A comparison of work function and density of states near the Fermi level across films with (100) faces that contain tungsten

The table below lists the work function and density of states near the Fermi level of 6 films with (100) faces that contain tungsten, all calculated with r2SCAN+rVV10 in VASP. The geometries come from an earlier relaxation with PBEsol.

```
crystal         crystal structure                     film  work function (eV)  DOS within 0.2 eV of the Fermi level (states/eV per atom)
WO2(100)                   rutile                   12.4 Å               6.149                                                      0.320
Ga5W2(100)                 P4/mbm                    4.5 Å               4.517                                                      0.345
Ga13W6Si2(100)                  –  14 Å, Si at the surface               4.683                                                      0.453
Ga13W6Ge2(100)                  –  14 Å, Ge at the surface               4.619                                                      0.480
Al2Ga13W6(100)                  –  14 Å, Al at the surface               4.611                                                      0.504
W4Mo(100)                    C2/m                   19.3 Å               4.429                                                      0.547
```

There is a general tendency for the density of states near the Fermi level to be lower where the work function is larger. Ga13W6Ge2(100) and Ga5W2(100) are a case where the tendency fails, since Ga13W6Ge2(100) has the larger work function (4.619 eV compared with 4.517 eV) but a density of states near the Fermi level that is higher (0.480 states/eV per atom compared with 0.345 states/eV per atom). Looking at the work function, the two ends of the range are WO2(100) at 6.149 eV and W4Mo(100) at 4.429 eV.